## Table of crystals that contain beryllium with cohesive energies

For 7 crystals that contain beryllium I calculated the cohesive energies with Hartree-Fock, using VASP, and collected the results in the table below. The crystal structures were relaxed beforehand with AFQMC, not with the method used for these values. Keep in mind that the mean atomic mass comes from the formula, not from the calculations.

```
crystal     structure  mean atomic mass (u)  cohesive energy (eV/atom)
BeO       zinc blende                  12.5                        4.7
BeO         rock salt                  12.5                        4.1
Be2C     antifluorite                  10.0                        3.8
BeS       zinc blende                  20.5                        3.3
BeSe      zinc blende                  44.0                        2.9
MgBeC    half-Heusler                  15.1                        2.7
BeTe      zinc blende                  68.3                        2.3
```

In this set, BeO (zinc blende) has the highest cohesive energy, 4.7 eV/atom, and BeTe the lowest, 2.3 eV/atom. As a rough rule, crystals with a higher cohesive energy here tend to have a lower mean atomic mass, though not in every case. For BeO (zinc blende) and Be2C, the cohesive energy is 4.7 eV/atom and 3.8 eV/atom, and the mean atomic mass is 12.5 u and 10.0 u. Here the crystal with the higher cohesive energy has the higher mean atomic mass, against the tendency. Take BeO (zinc blende) 4.7 eV/atom, BeS 3.3 eV/atom, BeSe 2.9 eV/atom, BeTe 2.3 eV/atom. Only one element changes, moving down the periodic table, and the cohesive energy goes down at each step.